**Single layers: band gap, effective electron mass and effective hole mass**

We use SIESTA 5.4.2 with PBEsol+D3 to calculate the band gap, effective electron mass and effective hole mass of 6 single layers. The table shows the results.

```
crystal  band gap (eV)  electron mass (mₑ)  hole mass (mₑ)
In2TeSe          1.246               0.176           0.219
SiPbCS           0.544               0.241           0.426
MgPb3I8          2.747               0.279           1.422
SnS2             1.448               0.353           0.435
MgH2O2           4.020               0.603           1.076
LiIO4            2.133               1.119           2.497
```

MgH2O2 has the largest band gap in the table (4.020 eV), and SiPbCS has the smallest band gap (0.544 eV). Crystals with a larger effective hole mass tend to have a larger band gap as well. LiIO4 does not follow this trend. Its effective hole mass is larger than that of MgH2O2 (2.497 mₑ against 1.076 mₑ), but its band gap is smaller (2.133 eV against 4.020 eV).